The table lists the effective hole mass, volume per atom and minimum direct gap of 9 crystals of three elements, which we calculate with MS-PBEl in VASP.

```
crystal           hole mass (mₑ)  volume per atom (Å³)  minimum direct gap (eV)
Al4Sb3As (Amm2)            0.220                 28.31                    0.861
ZnCd3Se4 (P-43m)           0.224                 27.86                    0.983
ZnCd3S4 (P-43m)            0.371                 24.46                    1.632
MgHfSe3 (R-3)              0.420                 24.25                    2.000
MgTiSe3 (R-3)              0.365                 22.67                    0.956
SrBi2O6 (P-31m)            4.317                 16.75                    1.703
LiYO2 (P6_3/mmc)           1.403                 15.23                    3.818
Nb2MoO8 (Cmm2)             2.300                 14.33                    1.961
GaB2P3 (Imm2)              0.297                 14.20                    1.146
```

LiYO2 has the largest minimum direct gap in the table, 3.818 eV, and Al4Sb3As has the smallest minimum direct gap, 0.861 eV. Sorting the rows by effective hole mass shows that the minimum direct gap mostly grows along with it, so a larger effective hole mass tends to mean a larger minimum direct gap. The tendency does not hold for SrBi2O6 and MgHfSe3. Although SrBi2O6 has the larger effective hole mass of the two, 4.317 mₑ against 0.420 mₑ, its minimum direct gap of 1.703 eV is smaller than the 2.000 eV of MgHfSe3.